Elastic constant C12, transverse speed of sound and lattice parameter a of crystals with the rock-salt structure: calculated values

The following table covers 8 crystals with the rock-salt structure. The elastic constant C12, transverse speed of sound and lattice parameter a given there were calculated in UPET with PET-OMat-S+D3(BJ).

| crystal | C12 (GPa) | transverse speed of sound (km/s) | a (Å) |
|---|---|---|---|
| AlN | 140.34 | 7.2 | 4.03 |
| MgO | 85.31 | 6.0 | 4.21 |
| BaO | 48.89 | 2.6 | 5.57 |
| MgSe | 30.91 | 3.3 | 5.42 |
| BaS | 14.58 | 2.4 | 6.39 |
| BaSe | 12.19 | 2.1 | 6.61 |
| CsF | 11.98 | 1.5 | 6.05 |
| BaTe | 7.57 | 1.8 | 7.00 |

Of the crystals in the table, BaTe has the largest lattice parameter a, at 7.00 Å, and AlN has the smallest lattice parameter a, at 4.03 Å. The elastic constant C12 and the lattice parameter a tend to move in opposite directions: crystals with a higher elastic constant C12 mostly show a smaller lattice parameter a. This does not hold for BaO and MgSe. The elastic constant C12 of BaO is higher, at 48.89 GPa against 30.91 GPa, but its lattice parameter a is larger, at 5.57 Å against 5.42 Å. Down the group, the lattice parameter a becomes larger at each step, as the series BaO 5.57 Å, BaS 6.39 Å, BaSe 6.61 Å, BaTe 7.00 Å shows. Taking separately the 4 crystals that contain barium, I find a mean lattice parameter a of 6.39 Å, compared with 4.93 Å for the other crystals.